For 9 selenium-doped crystals we calculated the change in volume per atom and distance to the site's neighbours with PBE, using VASP. The results are collected in the table below.

| crystal | crystal structure | defect | change in volume (%) | mean distance to neighbours (Å) |
|---|---|---|---|---|
| V2SiS2N2 | P-6m2 | Se-doped, −2.4% biaxial strain in the (0001) plane, cell of 28 atoms | 3.62 | 2.1266 |
| Co3Sn2S2 | R-3m | Se-doped, cell of 28 atoms | 0.85 | 2.2898 |
| ZnPt5P | P4/mmm | Se-doped, cell of 28 atoms | 1.54 | 2.5323 |
| CuSi2P3 | P3m1 | Se-doped, cell of 24 atoms | 2.15 | 2.5547 |
| Ga4As3P | Amm2 | Se-doped, cell of 32 atoms | 2.32 | 2.6015 |
| Al3Ga3SbAs5 | P3m1 | Se-doped, cell of 36 atoms | 0.66 | 2.6129 |
| BaAl2P2 | P6_3/mmc | Se-doped, cell of 30 atoms | 0.45 | 2.6426 |
| CdS | zinc blende | Se-doped, cell of 32 atoms | 0.84 | 2.6619 |
| GaInAs2 | P3m1 | Se-doped, cell of 36 atoms | 0.72 | 2.7083 |

Sorting by distance to the site's neighbours and by change in volume per atom gives broadly opposite orders, since crystals with a larger distance to the site's neighbours tend to have a smaller change in volume per atom. Se-doped Ga4As3P and Se-doped Co3Sn2S2 go against this tendency. The distance to the site's neighbours of Se-doped Ga4As3P (2.6015 Å) is larger than that of Se-doped Co3Sn2S2 (2.2898 Å), yet its change in volume per atom (2.32 %) is larger than the change in volume per atom of Se-doped Co3Sn2S2 (0.85 %). Se-doped Ga4As3P and Se-doped Al3Ga3SbAs5 have nearly the same distance to the site's neighbours (2.6015 Å and 2.6129 Å), but clearly different change in volume per atom: 2.32 % against 0.66 %. The change in volume per atom spans a range from 0.45 % for Se-doped BaAl2P2 up to 3.62 % for Se-doped V2SiS2N2.